For 9 crystals that contain platinum we compute the density, mean nearest-neighbour distance and density of states near the Fermi level with r2SCAN+SOC, using the unnamed code, and collect the results in the table below.

```
crystal	density (g/cm³)	mean nearest-neighbour distance (Å)	DOS within 0.2 eV of the Fermi level (states/eV per atom)
SrGa3Pt (I4mm)	8.001	2.66	0.389
Pt3Ru2 (R-3m)	17.913	2.67	1.014
Pt3Re (I4/mmm)	21.446	2.74	0.674
Pt3Mo (I4/mmm)	18.674	2.75	0.758
LiPt7 (Fm-3m)	19.249	2.76	1.096
Pt5Mo (P-62m)	19.457	2.76	1.057
ZrPt8 (I4/mmm)	19.401	2.80	0.881
Ag3Pt (I4/mmm)	12.955	2.85	0.291
LaInPt (P-62m)	10.386	2.95	0.671
```

The data reveal no systematic link between the mean nearest-neighbour distance and the density of states near the Fermi level. The mean nearest-neighbour distance spans a range from 2.66 Å for SrGa3Pt to 2.95 Å for LaInPt. SrGa3Pt and Pt3Ru2 have nearly the same mean nearest-neighbour distance, 2.66 Å and 2.67 Å, yet their density of states near the Fermi level differs clearly: 0.389 states/eV per atom against 1.014 states/eV per atom.